### Table of mean nearest-neighbour distance and electron affinity: films with (11-20) faces

Using the unnamed code at the PBE level, I obtained the mean nearest-neighbour distance and electron affinity of 18 films with (11-20) faces, as listed below.

```
crystal	crystal structure	film	mean nearest-neighbour distance (Å)	electron affinity (eV)
AlN(11-20)	P6_3/mmc	8.3 Å	1.891	2.8
InCuO2(11-20)	P3m1	5.2 Å	1.991	4.6
Si3Ge2SnC2(11-20)	P3m1	9.1 Å	2.034	4.4
ScInCdO4(11-20)	R3m	5.2 Å	2.057	4.0
LaAgO2(11-20)	P6_3/mmc	5.8 Å	2.106	1.8
ScInN2(11-20)	R-3m	6.5 Å	2.132	4.2
AlGaBAs3(11-20)	P3m1	3.8 Å	2.211	3.9
EuGdO2(11-20)	R3m	7.7 Å	2.218	2.3
Be3CdTe2S2(11-20)	R3m	5.9 Å	2.233	4.0
CdS(11-20)	wurtzite	4.2 Å	2.477	3.8
Ga2SbAs(11-20)	R3m	4.2 Å	2.493	3.8
Cd2Hg2SeS3(11-20)	P3m1	6.4 Å	2.507	4.3
NaNdS2(11-20)	R-3m	4.1 Å	2.658	3.9
NaSnP(11-20)	P6_3mc	9.8 Å	2.684	3.6
Hg5Te3Se2(11-20)	R3m	4.6 Å	2.697	4.0
Pb4SeS3(11-20)	R-3m	6.4 Å	2.769	4.2
GeTe(11-20)	R3m	4.2 Å	2.801	4.1
CdPbTe2(11-20)	R-3m	4.5 Å	2.867	3.9
```

Sorting the crystals by electron affinity does not bring their mean nearest-neighbour distance into any recognisable order. I find the largest electron affinity for InCuO2(11-20) (4.6 eV) and the smallest for LaAgO2(11-20) (1.8 eV). The mean electron affinity is 3.2 eV among the 4 crystals that contain oxygen and 3.9 eV among the others.